For 12 sheets that contain selenium, electron affinity and mean nearest-neighbour distance were computed with r2SCAN+D3(BJ)-ATM, using the unnamed plane-wave code, and are collected below.

| crystal | form | electron affinity (eV) | mean nearest-neighbour distance (Å) |
|---|---|---|---|
| WSeS | 2 layers | 3.754 | 2.447 |
| W2SeS3 | 2 layers | 4.129 | 2.424 |
| WMoSe4 | 3 layers | 3.929 | 2.526 |
| Y2Te2Se | single layer | 4.827 | 2.975 |
| InSe | 3 layers | 4.499 | 2.645 |
| MoSeS | 2 layers | 4.140 | 2.441 |
| ZrHf2Se6 | 2 layers | 5.056 | 2.672 |
| SnSe2 | single layer | 5.211 | 2.711 |
| HfTeSe | single layer | 4.720 | 2.742 |
| MoTeSe | 3 layers | 3.911 | 2.590 |
| ZrTeSe | single layer | 4.900 | 2.762 |
| GaSe | 3 layers | 3.716 | 2.445 |

Sorting by mean nearest-neighbour distance roughly sorts by electron affinity as well, with a larger mean nearest-neighbour distance usually meaning a larger electron affinity. Compared with W2SeS3, WSeS has a larger mean nearest-neighbour distance, 2.447 Å against 2.424 Å, and nevertheless a smaller electron affinity, 3.754 eV against 4.129 eV.